**On the band gaps of crystals of space group P4mm**

The table lists band gaps for 7 crystals of space group P4mm, calculated with PBEsol in FLEUR. These calculations use structures relaxed with PBE. The mean atomic mass is taken from the formula rather than computed. Calculations of this kind do not show whether all of these crystals can be made, and some exist only on paper.

| crystal | mean atomic mass (u) | band gap (eV) |
|---|---|---|
| Hf2CdAg | 144 | 0.000 |
| YSc2InN4 | 44 | 0.367 |
| TiNbVCo9 | 60 | 0.000 |
| Mg2ZnCdO4 | 36 | 0.388 |
| YSc2AlN4 | 33 | 0.356 |
| YSc2GaN4 | 38 | 0.320 |
| Ni3Au5 | 145 | 0.000 |

Where the mean atomic mass is higher, the band gap is usually smaller. This does not hold for YSc2InN4 and YSc2AlN4. Although YSc2InN4 has the higher mean atomic mass (44 u against 33 u), its band gap of 0.367 eV is larger than the 0.356 eV of YSc2AlN4. The series YSc2AlN4 0.356 eV, YSc2GaN4 0.320 eV, YSc2InN4 0.367 eV gives a band gap that rises at some steps and falls at others. Crystals that contain yttrium (3 in all) average 0.348 eV in band gap, against 0.097 eV for the remaining ones.